Below are 12 hafnium vacancies in crystals that contain nitrogen with their outward shift of the neighbours, maximum shift of a host atom and density of states near the Fermi level. Each value was calculated in VASP with PBEsol.

```
crystal,crystal structure,defect,mean outward shift of neighbours (Å),max. shift of a host atom (Å),DOS within 0.4 eV of the Fermi level (states/eV per atom)
HfTi3N4,Pmmm,"Hf vacancy, cell of 31 atoms",0.017,0.096,0.39
Hf2Ti6CN7,I4/mmm,"Hf vacancy, cell of 31 atoms",0.000,0.130,0.34
ZrHfTiN3,P3m1,"Hf vacancy, cell of 23 atoms",0.088,0.116,0.31
Zr3Hf2TiN6,P3m1,"Hf vacancy (site 2 of 2), cell of 47 atoms",0.102,0.103,0.31
ZrHfN2,P4/mmm,"Hf vacancy, cell of 31 atoms",0.073,0.082,0.29
Zr2Hf2TiN5,C2/m,"Hf vacancy, cell of 29 atoms",0.098,0.143,0.27
HfN,NiAs type,"Hf vacancy, +1% biaxial strain in the (0001) plane, cell of 35 atoms",0.106,0.111,0.24
ZrHf4CN4,R3m,"Hf vacancy (site 2 of 4), cell of 29 atoms",0.097,0.118,0.24
Hf4CN3,Pm-3m,"Hf vacancy (next to 6 N), cell of 31 atoms",0.078,0.078,0.21
ZrHf3C2N2,I4/mmm,"Hf vacancy (next to 2 C and 4 N), cell of 31 atoms",0.102,0.109,0.18
Hf4C3N,Pm-3m,"Hf vacancy (next to 4 C and 2 N), cell of 31 atoms",0.098,0.119,0.18
ZrHfCN,R3m,"Hf vacancy, cell of 27 atoms",0.130,0.149,0.17
```

Among these crystals, the outward shift of the neighbours of the Hf vacancy in ZrHfCN is largest, at 0.130 Å. The outward shift of the neighbours of the Hf vacancy in Hf2Ti6CN7 is smallest, at 0.000 Å. Sorting by outward shift of the neighbours roughly reverses the order by density of states near the Fermi level. Crystals with a larger outward shift of the neighbours mostly have a lower density of states near the Fermi level.

The trend does not hold for the Hf vacancy in Zr3Hf2TiN6 and the Hf vacancy in Hf4CN3. Outward shift of the neighbours: 0.102 Å for the Hf vacancy in Zr3Hf2TiN6, 0.078 Å for the Hf vacancy in Hf4CN3. Density of states near the Fermi level: 0.31 states/eV per atom for the Hf vacancy in Zr3Hf2TiN6, 0.21 states/eV per atom for the Hf vacancy in Hf4CN3. So the Hf vacancy in Zr3Hf2TiN6 has the larger outward shift of the neighbours, but its density of states near the Fermi level is higher. The 7 crystals that contain zirconium have a mean outward shift of the neighbours of 0.099 Å. The others have a mean of 0.060 Å.